Formation energies of crystals that contain nitrogen

I calculated the formation energies of 12 crystals that contain nitrogen with PBE, using VASP, and collected the results in the table below. The mean atomic mass is not a result of the calculations. It follows directly from each formula. I should point out that these calculations say nothing about whether every crystal listed can actually be made. Some are known only on paper.

| crystal | mean atomic mass (u) | formation energy (eV/atom) |
|---|---|---|
| BaCeNCl3 (Ima2) | 66.3 | -2.0194 |
| Al5As2PN2 (R3m) | 34.4 | -0.4927 |
| Al3Ga3SbN5 (P3m1) | 40.2 | -0.6342 |
| ScAlInN3 (P2_1/m) | 38.1 | -0.8251 |
| Sc3Ga2N5 (C2/m) | 34.4 | -1.1048 |
| Ti3InN4 (Pm-3m) | 39.3 | -0.9735 |
| In3BN4 (Cmc2_1) | 51.4 | 0.0976 |
| YInN2 (I4_1/amd) | 57.9 | -0.7071 |
| AlGaAsN (Pmc2_1) | 46.4 | -0.4304 |
| Ti2NbCN2 (P3m1) | 38.1 | -1.3057 |
| HfTi3N4 (C2/m) | 47.3 | -1.7284 |
| Ga2In3As3N2 (R3m) | 73.7 | 0.0734 |

The mean atomic mass and the formation energy appear unrelated in this set of crystals.